Computed electron affinity, ionisation energy and band gap for a set of films with (100) faces that contain tellurium

Every value in the table below is a calculated one: SIESTA was used with PBE to obtain the electron affinity, ionisation energy and band gap of 8 films with (100) faces that contain tellurium. Before these calculations, the structures had been relaxed with another method, PBEsol.

| crystal | crystal structure | film | electron affinity (eV) | ionisation energy (eV) | band gap (eV) |
|---|---|---|---|---|---|
| MgZnHgTe3(100) | Imm2 | 8.9 Å | 3.549 | 5.19 | 1.64 |
| Zn5Te2S3(100) | C2 | 13.4 Å | 3.901 | 5.21 | 1.31 |
| Cd5TeSe2S2(100) | I-4m2 | 8.6 Å | 4.056 | 5.36 | 1.30 |
| MgHg4Te5(100) | I-4m2 | 6.9 Å | 3.752 | 4.91 | 1.15 |
| MgHg2Te2S(100) | Imm2 | 8.9 Å | 4.215 | 5.16 | 0.94 |
| BaHfTe3(100) | Pnma | 16.1 Å | 4.310 | 5.03 | 0.72 |
| NbBiTe4(100) | Pmn2_1 | 5.7 Å | 4.317 | 4.71 | 0.40 |
| IrSbTe(100) | Pca2_1 | 12.8 Å | 4.490 | 4.69 | 0.20 |

MgZnHgTe3(100) stands out with the largest band gap in the table (1.64 eV), while the smallest band gap belongs to IrSbTe(100) (0.20 eV). The electron affinity runs against the band gap here. In most pairs of crystals, the one with the larger band gap has the smaller electron affinity. One exception is worth pointing out: Zn5Te2S3(100) has a larger band gap than MgHg4Te5(100) (1.31 eV against 1.15 eV), but its electron affinity is larger, 3.901 eV compared with 3.752 eV.